## Crystals of three elements: volume per atom and density

For 13 crystals of three elements, the volume per atom and density were computed at the PBEsol level in the unnamed plane-wave code and are listed here. The column for mean atomic mass came from the formula alone, not from the calculations.

<table>
<tr><th>crystal</th><th>volume per atom (Å³)</th><th>density (g/cm³)</th><th>mean atomic mass (u)</th></tr>
<tr><td>Mg5Zn3S8 (R3m)</td><td>16.79</td><td>3.55</td><td>35.88</td></tr>
<tr><td>Y3Sc4N7 (R-3m)</td><td>12.48</td><td>5.18</td><td>38.90</td></tr>
<tr><td>ScAl3N4 (Pm-3m)</td><td>9.16</td><td>4.12</td><td>22.74</td></tr>
<tr><td>BaHfAs2 (R-3m)</td><td>25.55</td><td>7.57</td><td>116.42</td></tr>
<tr><td>ZrTi4N5 (C2/m)</td><td>9.83</td><td>5.96</td><td>35.27</td></tr>
<tr><td>In3P2N (Cmc2_1)</td><td>21.50</td><td>5.41</td><td>70.07</td></tr>
<tr><td>In2PN (Pmc2_1)</td><td>19.93</td><td>5.72</td><td>68.66</td></tr>
<tr><td>NbVN2 (Cmc2_1)</td><td>9.58</td><td>7.45</td><td>42.97</td></tr>
<tr><td>PdPt3Si8 (C2/m)</td><td>15.70</td><td>8.08</td><td>76.36</td></tr>
<tr><td>Pb4Te3Se (Pm-3m)</td><td>32.21</td><td>8.32</td><td>161.32</td></tr>
<tr><td>YNiBi (half-Heusler)</td><td>21.75</td><td>9.07</td><td>118.86</td></tr>
<tr><td>LaTiAl4 (P6/mmm)</td><td>19.65</td><td>4.15</td><td>49.12</td></tr>
<tr><td>HfNbSi2 (R-3m)</td><td>17.50</td><td>7.77</td><td>81.89</td></tr>
</table>

In most cases, the crystals with the larger volume per atom also showed the higher mean atomic mass. Comparing LaTiAl4 with PdPt3Si8 gave an exception. LaTiAl4 had a larger volume per atom, 19.65 Å³ against 15.70 Å³, and still a mean atomic mass that was lower, 49.12 u against 76.36 u. Mg5Zn3S8 and NbVN2 also went against the trend: Mg5Zn3S8 had the larger volume per atom (16.79 Å³ against 9.58 Å³), yet its mean atomic mass was lower than that of NbVN2 (35.88 u against 42.97 u). Pb4Te3Se came out with the largest volume per atom, 32.21 Å³, while ScAl3N4 had the smallest volume per atom, 9.16 Å³.